For 12 point defects in crystals that contain copper, the substitution energy and change in volume per atom were calculated with PBEsol using GPAW, and the results are collected below.

| crystal | crystal structure | defect | substitution energy (eV) | change in volume (%) |
|---|---|---|---|---|
| Cu2ZnSnS4 | I-4 | Nb-doped, cell of 32 atoms | −0.461 | −0.8 |
| Al2Cu | P-3m1 | Sn-doped, cell of 27 atoms | 0.691 | 2.6 |
| Cu2O | Pn-3m | Mg-doped, cell of 24 atoms | −1.542 | 2.1 |
| GaCuSe2 | I-42d | Ge-doped, cell of 32 atoms | 1.428 | 1.0 |
| AlCuTe2 | R-3m | Cd-doped, cell of 28 atoms | −0.398 | 2.4 |
| In2CuS4 | spinel | Mn-doped, cell of 28 atoms | −0.406 | −2.7 |
| TiAl4Cu | I4/mmm | Au-doped, cell of 24 atoms | −0.661 | 1.6 |
| CuS2 | Pa-3 | P-doped, cell of 24 atoms | 0.288 | −0.1 |
| Cu2HgSiSe4 | I-4 | B-doped, cell of 32 atoms | 1.164 | −2.5 |
| ZrCuSi2 | P4/nmm | Li-doped, cell of 32 atoms | 0.300 | 0.1 |
| CuAu3 | Cu3Au type | Pt-doped, cell of 32 atoms | 0.360 | 0.7 |
| ZrCuSiAs | P4/nmm | Ge-doped, cell of 32 atoms | 0.387 | −0.2 |

The values of substitution energy scatter without a clear dependence on change in volume per atom. Only neutral defects are considered, and the pure elements serve as the reservoir for exchanged atoms.